### Crystals of space group P-3m1 that contain hydrogen: lattice parameter a and formation energy

For 9 crystals of space group P-3m1 that contain hydrogen, the lattice parameter a and formation energy shown below come from calculations with PET-OMat-S, run in UPET 0.3.1.

\begin{tabular}{lrr}
\hline
crystal & a (Å) & formation energy (eV/atom) \\
\hline
CaGa2H2 & 4.3270 & -0.353 \\
SrGa2H2 & 4.4414 & -0.411 \\
BaGa2H2 & 4.5769 & -0.428 \\
Sc2GaH9 & 5.3100 & -0.014 \\
Y2GaH9 & 5.6199 & -0.062 \\
SrCaMg2H8 & 5.6414 & -0.222 \\
SrMg2SnH8 & 5.6426 & 0.062 \\
Na3AsP2H18 & 6.4472 & 0.124 \\
Na3As2PH18 & 6.5042 & 0.191 \\
\hline
\end{tabular}

As a rule, formation energy and lattice parameter a rise together in this table. Not every pair fits. With a formation energy of −0.353 eV/atom, CaGa2H2 is ahead of BaGa2H2 at −0.428 eV/atom, but its lattice parameter a of 4.3270 Å is smaller than the 4.5769 Å of BaGa2H2. Consider CaGa2H2 4.3270 Å, SrGa2H2 4.4414 Å, BaGa2H2 4.5769 Å. Each step replaces one element by the one below it in the periodic table, and each step raises the lattice parameter a.